**Computed formation energy, volume per atom and density of states near the Fermi level of crystals that contain tantalum**

The table lists the formation energy, volume per atom and density of states near the Fermi level of 9 crystals that contain tantalum, calculated with PBEsol in GPAW.

| crystal | structure | formation energy (eV/atom) | volume per atom (Å³) | DOS within 0.2 eV of the Fermi level (states/eV per atom) |
|---|---|---|---|---|
| TaWGe2 | P4/mmm | 0.4577 | 17.1 | 0.759 |
| TaWMo2As4 | P-6m2 | 0.4510 | 20.2 | 1.034 |
| TaSi2 | fluorite | 0.4003 | 18.0 | 0.727 |
| ScTaFe | Fmmm | -0.1095 | 16.4 | 1.085 |
| TaMnGe4 | C2/m | -0.1276 | 14.8 | 0.396 |
| TaNbAl6 | P-6m2 | -0.1926 | 15.8 | 0.477 |
| TaNiSi2 | I4/mmm | -0.2554 | 13.3 | 0.746 |
| TaNbP8 | P4/mmm | -0.3212 | 16.3 | 0.342 |
| TaNb3N4 | Pmmm | -1.1674 | 10.5 | 0.417 |

The extremes of the volume per atom were 20.2 Å³ for TaWMo2As4 and 10.5 Å³ for TaNb3N4. The data showed a general tendency for the volume per atom to be larger where the formation energy was higher. One deviation concerned TaMnGe4 and TaNbP8. Although TaMnGe4 had the higher formation energy, with -0.1276 eV/atom against -0.3212 eV/atom, its volume per atom (14.8 Å³) was smaller than that of TaNbP8 (16.3 Å³).